I ran PET-OMAD-S calculations in UPET for 11 crystals of space group I4/mmm that contain copper, and the table below gives the Debye temperature and bulk modulus that came out of them.

```
crystal   elastic Debye temperature (K)  bulk modulus (GPa)
SrCu2Se2                         242.00                62.4
SrCu2Si2                         428.32                85.9
ScCu2Si2                         462.46               122.7
Ti4Al3Cu                         461.43               118.0
KCuO                             275.42                34.5
Al3Cu                            354.56                89.4
TlCu2Se2                         180.10                44.3
CuAgSn                           136.18                87.5
Al2Cu                            279.85                96.0
LuCu2Si2                         365.49               118.5
KCu2Se2                          216.44                38.2
```

The bulk modulus follows the Debye temperature fairly well, in the sense that crystals whose Debye temperature is higher mostly have a higher bulk modulus too. Not every pair fits, though. KCuO has a Debye temperature of 275.42 K and CuAgSn one of 136.18 K, so KCuO is the one with the higher Debye temperature, and still its bulk modulus of 34.5 GPa is lower than the 87.5 GPa of CuAgSn. ScCu2Si2 comes out with the highest bulk modulus in the table (122.7 GPa), and KCuO with the lowest bulk modulus (34.5 GPa).